This table holds calculated values of the minimum direct gap and surface energy for 6 films with (11-20) faces that contain sulfur, obtained with WC in SIESTA 5.4.2.

| crystal | crystal structure | film | minimum direct gap (eV) | surface energy (J/m²) |
|---|---|---|---|---|
| SnPbTeS(11-20) | R3m | 6.5 Å | 0.554 | 0.495 |
| Ge4SnTe4S(11-20) | R3m | 8.4 Å | 0.804 | 0.346 |
| SnPbSeS(11-20) | R3m | 12.6 Å | 1.208 | 0.410 |
| CdZnS2(11-20) | R3m | 6.0 Å | 2.254 | 0.540 |
| Mg2Zn2SeS3(11-20) | P3m1 | 9.8 Å | 2.664 | 0.566 |
| Zn2TeS(11-20) | R3m | 4.0 Å | 2.927 | 0.291 |

The surface energy ranges from 0.291 J/m² for Zn2TeS(11-20) to 0.566 J/m² for Mg2Zn2SeS3(11-20). Comparing the minimum direct gap with the surface energy, we see no consistent pattern in this table. For the crystals that contain tellurium, 3 in number, the mean surface energy is 0.377 J/m², while the remaining crystals average 0.505 J/m².